For 7 crystals of space group P6/mmm, the volume per atom and maximum zone-centre phonon frequency without LO shift were calculated with PBEsol using VASP. The results are given in the table below.

```
crystal  volume per atom (Å³)  max. phonon at Γ, no LO shift (cm⁻¹)
In                       26.5                                 104.1
ScNi3B2                  10.2                                 630.2
NiC6                      8.2                                1488.5
NbAl2                    16.0                                 389.5
ThAu2                    21.9                                 146.1
NbB2                      9.1                                 808.7
NbGa2                    15.7                                 216.7
```

With 1488.5 cm⁻¹, NiC6 showed the highest maximum zone-centre phonon frequency without LO shift of all entries. At the other end, the maximum zone-centre phonon frequency without LO shift of In was 104.1 cm⁻¹. On the whole, the volume per atom and the maximum zone-centre phonon frequency without LO shift moved in opposite directions: crystals whose volume per atom was larger mostly had a lower maximum zone-centre phonon frequency without LO shift. An exception was NbAl2, whose volume per atom of 16.0 Å³ exceeded the 15.7 Å³ of NbGa2, while its maximum zone-centre phonon frequency without LO shift of 389.5 cm⁻¹ was higher than the 216.7 cm⁻¹ of NbGa2.